## Calculated surface energy and band gap of films that contain bismuth

The table summarizes LDA results from VASP for the surface energy and band gap of 14 films that contain bismuth.

```
crystal	crystal structure	film	surface energy (J/m²)	band gap (eV)
BiSb3Te4S2(010)	Cm	4.2 Å	0.33	1.03
BiSb(11-20)	R3m	4.4 Å	0.38	0.00
ZnBi(001)	Pbca	4.1 Å	0.42	0.53
Li2Bi2Se3S(100)	Imm2	8.4 Å	0.42	0.66
TlBiTeSe(11-20)	R3m	8.7 Å	0.43	0.73
Bi3SbTe4S2(010)	Cm	8.4 Å	0.51	0.37
Bi2TeO2(100)	I4/mmm	3.9 Å	0.54	0.81
CuBiSeO(100)	P4/nmm	3.9 Å	0.60	0.36
SmBi(110)	rock salt	6.7 Å	0.90	0.00
PtBi(11-20)	NiAs type	6.5 Å	0.94	0.00
MnBi(11-20)	NiAs type	8.3 Å	1.04	0.00
YBiTeO2(100)	I4mm	5.8 Å	1.17	0.00
LuPtBi(110)	half-Heusler	4.6 Å	1.23	0.00
AlNi2Bi(100)	Pmn2_1	3.9 Å	1.29	0.00
```

At one end of the range sits AlNi2Bi(100), with a surface energy of 1.29 J/m². At the other end is BiSb3Te4S2(010), with 0.33 J/m². There is a general trend for the surface energy to be lower where the band gap is larger. Bi2TeO2(100) does not fit this tendency: its band gap is larger than that of BiSb(11-20) (0.81 eV against 0.00 eV), yet its surface energy is higher (0.54 J/m² against 0.38 J/m²). The 3 crystals that contain antimony have a mean surface energy of 0.41 J/m², compared with 0.82 J/m² for the rest.